With PBE in the unnamed code, the effective electron mass and density were calculated for 18 crystals of space group R3m, and the table collects the results.

| crystal | electron mass (mₑ) | density (g/cm³) |
|---|---|---|
| Zn2Cd2Te3Se | 0.06 | 5.44 |
| YSc3InN5 | 0.36 | 5.46 |
| AlInP2 | 0.12 | 3.60 |
| ZnPb3Se3S | 0.32 | 6.08 |
| ZnPbSeS | 0.29 | 5.99 |
| Ga5As2P3 | 0.06 | 4.47 |
| Sc2Zn2CdO6 | 0.37 | 4.90 |
| Al2CS | 0.33 | 2.59 |
| MgZn2Cd2S5 | 0.17 | 3.89 |
| Si7SnC8 | 0.44 | 3.82 |
| K2HN | 0.30 | 1.79 |
| Rb2Li2AsBr | 0.24 | 2.42 |
| Mg2ZnCdO4 | 0.24 | 5.63 |
| Hf4SeS7 | 0.31 | 5.92 |
| Ca2Zn3Te3Se2 | 0.14 | 4.26 |
| GaIn4P5 | 0.05 | 4.48 |
| Si4SnC5 | 0.39 | 4.16 |
| SiGe | 0.26 | 3.81 |

In this table, the density and the effective electron mass show no clear connection. For the 5 crystals that contain selenium, the density averages 5.54 g/cm³. The remaining crystals average 3.92 g/cm³. Volumes from PBE are usually slightly larger than measured ones, which makes the densities slightly too low.